# Lattice parameter a and density of crystals of space group P-43m that contain nitrogen

This table gives lattice parameter a and density for 6 crystals of space group P-43m that contain nitrogen. They were computed in GPAW at the r2SCAN+D3(BJ) level. The mean atomic mass is taken from the formula rather than from the calculations.

```
crystal,a (Å),mean atomic mass (u),density (g/cm³)
Al4PN3,4.6431,23,3.0
B4PN3,3.8739,15,3.3
Al3BN4,4.1850,18,3.3
Ga3AlN4,4.4858,37,5.4
Ga4PN3,4.7645,44,5.4
In4PN3,5.2044,67,6.3
```

The highest density in the table belongs to In4PN3, at 6.3 g/cm³, and the lowest to Al4PN3, at 3.0 g/cm³. A higher mean atomic mass is, as a rule, accompanied by a higher density. Al4PN3 and B4PN3 go against this tendency. The mean atomic mass of Al4PN3 is higher (23 u against 15 u), yet its density is lower: 3.0 g/cm³ against 3.3 g/cm³. The lower density of Al4PN3 compared with B4PN3 comes from the room its atoms take up. Its volume per atom is 12.5 Å³ against 7.3 Å³, which more than offsets the heavier atoms of Al4PN3, since density is mass over volume per atom.